This section collects electron affinity and minimum direct gap for 12 sheets that contain selenium. All values are my own HSE06@PBE results from GPAW 26.7.0. Before these calculations, I relaxed all structures with PBE+D3(BJ).

| crystal | form | electron affinity (eV) | minimum direct gap (eV) |
|---|---|---|---|
| Bi2TeSe2 | turned 180°, Se over Te | 4.52 | 1.2 |
| WTeSe | 4 layers | 3.20 | 2.0 |
| GaSe | turned 180°, Se over a hollow | 3.65 | 2.2 |
| SnSe2 | parallel, Se over a deeper Se | 5.12 | 1.5 |
| PtSe2 | parallel, Se over a deeper Se | 4.54 | 1.3 |
| ZnCd3Se4 | 5 layers | 4.60 | 1.7 |
| HfSn3Se8 | single layer | 5.57 | 0.9 |
| InSe | parallel, Se over Se | 4.30 | 1.9 |
| HfSn2Se6 | single layer | 5.30 | 1.5 |
| WSe2 | turned 180°, Se over a hollow | 3.30 | 2.3 |
| GeSn2Se6 | 2 layers | 5.32 | 1.1 |
| Zr2HfSe6 | 2 layers | 4.79 | 1.3 |

I find the largest value of minimum direct gap for WSe2, 2.3 eV, and the smallest for HfSn3Se8, 0.9 eV. As a rule, a larger minimum direct gap goes with a smaller electron affinity here, with some exceptions. The tendency does not hold for SnSe2 and Bi2TeSe2. Although SnSe2 has the larger minimum direct gap, 1.5 eV compared with 1.2 eV, its electron affinity of 5.12 eV is larger than the 4.52 eV of Bi2TeSe2. I see the same kind of exception when comparing HfSn2Se6 with PtSe2. The minimum direct gap of HfSn2Se6 is larger, 1.5 eV against 1.3 eV, yet the electron affinity of HfSn2Se6 is larger, 5.30 eV against 4.54 eV for PtSe2. I find a mean minimum direct gap of 1.2 eV for the 4 crystals that contain tin and of 1.7 eV for the remainder.